Calculations with PET-MAD-S 1.6 in UPET 0.3.1 supply the lattice parameter a and transverse speed of sound of the 10 crystals with the rock-salt structure shown below.

```
crystal  a (Å)  transverse speed of sound (km/s)
InC       4.79                               2.8
YN        4.91                               4.6
GaP       5.11                               3.3
AlAs      5.27                               3.3
GaAs      5.32                               2.4
InAs      5.69                               2.1
GeSn      5.76                               2.0
GeTe      5.97                               2.4
YSb       6.20                               2.5
LaBi      6.66                               1.7
```

In general, a higher transverse speed of sound is accompanied by a smaller lattice parameter a, though the relation is not strict. The tendency does not hold for YSb and InAs. With a transverse speed of sound of 2.5 km/s, YSb lies above InAs at 2.1 km/s, yet the lattice parameter a of YSb is larger, with 6.20 Å against 5.69 Å. Down one group of the periodic table, with all other elements unchanged, the transverse speed of sound falls steadily: AlAs 3.3 km/s, GaAs 2.4 km/s, InAs 2.1 km/s. The highest transverse speed of sound in the table belongs to YN (4.6 km/s). The lowest is that of LaBi (1.7 km/s).